### Table of formation energy, elastic constant C11, elastic constant C13 and elastic constant C33 for crystals that contain tin

For 15 crystals that contain tin, the formation energy, elastic constant C11, elastic constant C13 and elastic constant C33 were calculated with SevenNet-l3i5+D3(BJ) using SevenNet 0.13.0, and the results are collected below.

\begin{tabular}{lrrrr}
\hline
crystal & formation energy (eV/atom) & C11 (GPa) & C13 (GPa) & C33 (GPa) \\
\hline
ZnSnO2 (P4mm) & -1.173 & 98.2 & 7.90 & 15.98 \\
MgSn2PbO4 (I4mm) & -1.526 & 144.3 & 8.86 & 31.50 \\
ZnSnO2 (P4/nmm) & -1.204 & 99.0 & 9.54 & 48.68 \\
Sn4SeS7 (P3m1) & -0.513 & 108.7 & 11.13 & 28.08 \\
TiSnSe4 (P3m1) & -0.714 & 92.8 & 15.70 & 26.00 \\
SnSe2 (CdI2 type) & -0.375 & 81.5 & 16.79 & 25.65 \\
TiSnSe2S2 (P3m1) & -0.823 & 108.8 & 18.24 & 41.95 \\
SnSb2Te2Se2 (R3m) & -0.260 & 71.3 & 34.81 & 50.29 \\
CeCuSnH (P-3m1) & -0.479 & 148.4 & 70.43 & 81.71 \\
TiSnPb2O6 (P4mm) & -1.922 & 250.3 & 77.52 & 124.31 \\
Zn2SiSnO6 (R3) & -1.867 & 376.7 & 128.75 & 284.38 \\
SiGeSn2O8 (I-4m2) & -1.877 & 336.0 & 130.26 & 407.36 \\
Hf2SiSnO8 (I-4m2) & -2.818 & 345.8 & 133.73 & 431.66 \\
HfSi2SnO8 (I-4m2) & -2.710 & 395.4 & 143.77 & 426.89 \\
Ge5SnN8 (I-4) & -0.077 & 240.4 & 145.78 & 230.10 \\
\hline
\end{tabular}

A higher elastic constant C11 mostly goes with a lower formation energy, though not in every case. Ge5SnN8 runs against this trend: its elastic constant C11 is higher than that of ZnSnO2 (P4mm) (240.4 GPa against 98.2 GPa), yet its formation energy is higher (-0.077 eV/atom against -1.173 eV/atom). Values of formation energy range from -2.818 eV/atom for Hf2SiSnO8 to -0.077 eV/atom for Ge5SnN8.